The mean nearest-neighbour distance, effective hole mass and band gap shown here for 8 crystals that contain germanium are calculated values. The unnamed code was used, with r2SCAN+D3(BJ) as the method.

```
crystal,structure,mean nearest-neighbour distance (Å),hole mass (mₑ),band gap (eV)
Hf2SiGeO8,I-4,1.78,1.5,5.267
HfGe5N8,I-4,1.85,1.1,1.999
Si3GeS8,I-42m,2.15,0.9,1.607
Zn2Ge2AsP3,C2,2.34,0.2,1.347
Ge3As2P,C2/m,2.39,0.3,0.667
Ga4GeSb2Te,I-42m,2.52,0.1,0.584
Al4GeSb2Te,I-42m,2.54,0.2,1.316
GeBiTe3,P-31m,2.67,0.4,0.542
```

The mean nearest-neighbour distance of GeBiTe3, 2.67 Å, is the largest value in the table. At the other end, 1.78 Å is obtained for Hf2SiGeO8. Mean nearest-neighbour distance and band gap tend to run in opposite directions: where the mean nearest-neighbour distance is larger, the band gap is mostly smaller. An exception is found for Al4GeSb2Te and Ge3As2P: the mean nearest-neighbour distance of Al4GeSb2Te is larger (2.54 Å against 2.39 Å), yet its band gap is larger (1.316 eV against 0.667 eV).